The table below lists the lattice parameter c and formation energy of 7 crystals of space group P4/nmm that contain tellurium, all calculated with SevenNet-l3i5 in SevenNet.

| crystal | c (Å) | formation energy (eV/atom) |
|---|---|---|
| LaCuTeO | 9.420 | -1.9120 |
| LuTe2 | 8.691 | -1.0303 |
| NaBiTeO | 10.394 | -0.7904 |
| HfGeTe | 8.538 | -0.6714 |
| AgBiTeO | 10.300 | -0.5925 |
| InBiTeO | 11.362 | -0.5397 |
| Pb2TeSe | 12.749 | -0.4812 |

If the crystals are compared in pairs, the one with the larger lattice parameter c mostly has the higher formation energy too. An exception is found in LaCuTeO and HfGeTe, where the crystal with the larger lattice parameter c, LaCuTeO (9.420 Å against 8.538 Å), has the lower formation energy, -1.9120 eV/atom against -0.6714 eV/atom. Of the crystals listed, Pb2TeSe has the highest formation energy, -0.4812 eV/atom, and LaCuTeO the lowest, -1.9120 eV/atom.